**Crystals of three elements, formation energy, mean nearest-neighbour distance and density of states near the Fermi level from calculation**

Listed are 8 crystals of three elements with their formation energy, mean nearest-neighbour distance and density of states near the Fermi level, as calculated with PBEsol in VASP 6.6.1. The column for mean atomic mass reflects the formula alone, not the calculations.

| crystal | structure | formation energy (eV/atom) | mean atomic mass (u) | mean nearest-neighbour distance (Å) | DOS within 0.2 eV of the Fermi level (states/eV per atom) |
|---|---|---|---|---|---|
| Ni3Ag3Bi2 | Pm | 0.162 | 115 | 2.6134 | 0.556 |
| Lu3AlN | Pm-3m | -1.056 | 113 | 2.4794 | 0.370 |
| GaIn2Se3 | P-3m1 | -0.419 | 89 | 2.8390 | 0.391 |
| HfNiGe5 | P4/mmm | -0.079 | 86 | 2.5774 | 0.652 |
| Al4NiCu3 | R3 | -0.296 | 45 | 2.4483 | 0.253 |
| SiGe2C2 | R3m | 0.689 | 39 | 2.0323 | 0.252 |
| Al5CoNi | Cm | -0.216 | 36 | 2.4971 | 0.523 |
| NaNiO2 | P6_3/mmc | -0.875 | 28 | 1.9934 | 0.563 |

- The mean nearest-neighbour distance broadly follows the mean atomic mass: crystals whose mean atomic mass is higher mostly have a larger mean nearest-neighbour distance.
- Lu3AlN departs from this: its mean atomic mass is higher than that of HfNiGe5 (113 u against 86 u), yet its mean nearest-neighbour distance is smaller (2.4794 Å against 2.5774 Å).
- NaNiO2 has the smallest mean nearest-neighbour distance (1.9934 Å), and GaIn2Se3 the largest (2.8390 Å).